The table below collects the volume per atom, Young's modulus and bulk modulus for 10 crystals of 5 elements, computed with MACE-MPA-0 in MACE.

| crystal | structure | volume per atom (Å³) | Young's modulus (GPa) | bulk modulus (GPa) |
|---|---|---|---|---|
| Na2Ga2SiGe3O12 | P1 | 11.7 | 128 | 96.62 |
| Cd4SiGeSn2O12 | R-3 | 11.3 | 206 | 172.53 |
| YSc2Ga4InN8 | I-4m2 | 13.8 | 99 | 111.13 |
| NaCdAgSiS4 | I-4 | 24.0 | 38 | 44.94 |
| YScAlInN4 | Cm | 12.4 | 200 | 153.25 |
| BaSr2CaSb2O | I4mm | 31.4 | 54 | 34.93 |
| Ba3Zn3As2TeO14 | P321 | 15.7 | 78 | 73.21 |
| La4Zn8AsP3C4 | I4mm | 18.5 | 86 | 85.93 |
| HfSi2Ge2Sn3O16 | Pmm2 | 10.7 | 288 | 208.78 |
| HfTi2Nb3CN5 | Cm | 10.7 | 311 | 260.92 |

On the whole, Young's modulus and bulk modulus go up together, in the sense that crystals whose Young's modulus is higher mostly have a higher bulk modulus. Take Na2Ga2SiGe3O12 and YSc2Ga4InN8, though. The Young's modulus of Na2Ga2SiGe3O12 is higher, 128 GPa to 99 GPa, but its bulk modulus, at 96.62 GPa, is lower than the 111.13 GPa of YSc2Ga4InN8.